Elastic constant C44 and elastic constant C13 of crystals that contain carbon

For 14 crystals that contain carbon I calculated the elastic constant C44 and elastic constant C13 with PET-OMAD-S, using UPET. The results are in the table below. Mean atomic masses are not from the calculations but from the formulas.

```
crystal            mean atomic mass (u)  C44 (GPa)  C13 (GPa)
Hf5NbAl2C4 (P3m1)                    91      115.0         85
Nb2AsC (P6_3/mmc)                    68      162.4        166
Zr2TaC2N (P-3m1)                     67      190.7        170
Si2Ge3Sn2C (R3m)                     65       31.5         41
Si3Ge3PbC (P3m1)                     65       36.5         35
HfTi3WC5 (R3m)                       57      191.2        163
VMoC (I-4m2)                         53       74.7        161
ZrNbCN (P3m1)                        53      121.7        129
ZrNbC2 (P4/mmm)                      52      123.1         99
TiVMoC2 (R3m)                        44       73.0        147
NbVC2 (P-6)                          42       99.7        142
Si4GeC (P3m1)                        33       52.0         61
HfSi5C6 (R3)                         33      124.2         93
Si7C (P-4m2)                         26       70.5         72
```

I see a general tendency for a higher elastic constant C44 to go with a higher elastic constant C13. One case against the trend: for HfSi5C6 the elastic constant C44 is 124.2 GPa and the elastic constant C13 is 93 GPa, for VMoC the elastic constant C44 is 74.7 GPa and the elastic constant C13 is 161 GPa. The higher elastic constant C44 here comes with the lower elastic constant C13.

I can't tell from these calculations whether all of the crystals can be made. Some of them have so far only been described on paper.